For 10 crystals that contain sodium, we calculated the density and volume per atom with PBEsol in VASP 6.6.1, and the results are collected in the table below. Mean atomic masses were taken from the formulas and are not results of the calculations.

| crystal | mean atomic mass (u) | density (g/cm³) | volume per atom (Å³) |
|---|---|---|---|
| NaFeN (P6_3mc) | 31 | 4.1 | 12.44 |
| NaH (CsCl type) | 12 | 1.6 | 12.61 |
| NaPtN (P4/nmm) | 77 | 8.4 | 15.22 |
| NaPt (WC type) | 109 | 11.0 | 16.46 |
| NaH (I4/mmm) | 12 | 1.2 | 16.98 |
| NaLiZnS2 (P3m1) | 32 | 3.0 | 17.95 |
| NaScTe2 (P4/mmm) | 81 | 5.1 | 26.46 |
| Na2Cl (R-3m) | 27 | 1.6 | 28.58 |
| NaI (C2/m) | 75 | 3.6 | 35.02 |
| NaI (R3m) | 75 | 2.8 | 43.86 |

Of all entries, NaI (R3m) has the largest volume per atom (43.86 Å³) and NaFeN the smallest (12.44 Å³). No clear relation between density and volume per atom is apparent in this table. Mean atomic mass in u divided by volume per atom in Å³, times 1.6605, gives the density in g/cm³.